Crystals of space group Pbca: formation energy, density and volume per atom

For 6 crystals of space group Pbca I ran SevenNet-l3i5 calculations in SevenNet. The table shows the resulting formation energy, density and volume per atom. The mean atomic mass isn't a calculated result. It follows directly from the formula.

| crystal | formation energy (eV/atom) | mean atomic mass (u) | density (g/cm³) | volume per atom (Å³) |
|---|---|---|---|---|
| TiO2 | −3.0331 | 27 | 4.01 | 11.03 |
| HfO2 | −3.5476 | 70 | 9.97 | 11.69 |
| ZrO2 | −3.3394 | 41 | 5.57 | 12.24 |
| NbP2O6 | −1.8083 | 28 | 3.41 | 13.57 |
| NbSb2O6 | −1.7145 | 48 | 5.53 | 14.43 |
| CdSb | −0.0518 | 117 | 6.40 | 30.40 |

The formation energy ranges from −3.5476 eV/atom for HfO2 up to −0.0518 eV/atom for CdSb. As a rough trend, the entries with a higher formation energy also have a larger volume per atom.

One case that doesn't fit is TiO2 compared with HfO2. The formation energy of TiO2 is −3.0331 eV/atom and that of HfO2 is −3.5476 eV/atom, but the volume per atom of TiO2 (11.03 Å³) is smaller than the 11.69 Å³ of HfO2. The formation energy drops steadily along TiO2 −3.0331 eV/atom, ZrO2 −3.3394 eV/atom, HfO2 −3.5476 eV/atom, where the only change is one element moving down the group.